Table: band gap and minimum optical phonon frequency of crystals that contain oxygen

The following table covers 14 crystals that contain oxygen. It shows their calculated band gap and minimum optical phonon frequency, obtained with r2SCAN in the unnamed plane-wave code.

| crystal | structure | band gap (eV) | min. optical phonon at Γ (cm⁻¹) |
|---|---|---|---|
| NiO | P4_2/mmc | 0.000 | 225 |
| Sr2VO4 | I4/mmm | 0.000 | 126 |
| P2SeO2 | I4/mmm | 0.000 | -454 |
| Mn3PO7 | R3m | 0.000 | -90 |
| InAuO | P-42m | 0.000 | -64 |
| CdPbO3 | R-3 | 0.288 | 90 |
| NaSbO3 | cubic perovskite | 0.333 | 99 |
| CrAg2O4 | Cmcm | 1.310 | 32 |
| AlGa2Ag3O6 | C2/m | 1.393 | 84 |
| MgZn3O4 | P3m1 | 1.681 | 74 |
| TaNbH2O6 | R-3 | 2.547 | -1530 |
| Sr2ScBiO6 | R-3 | 2.714 | -34 |
| HfO2 | P2_1/c | 4.593 | 113 |
| LiAlO2 | I4_1/amd | 7.122 | 187 |

We find no clear trend connecting band gap and minimum optical phonon frequency for these crystals. Some frequencies in the table are negative. By convention, these are imaginary frequencies, and they show that the structure is not stable in the form given here.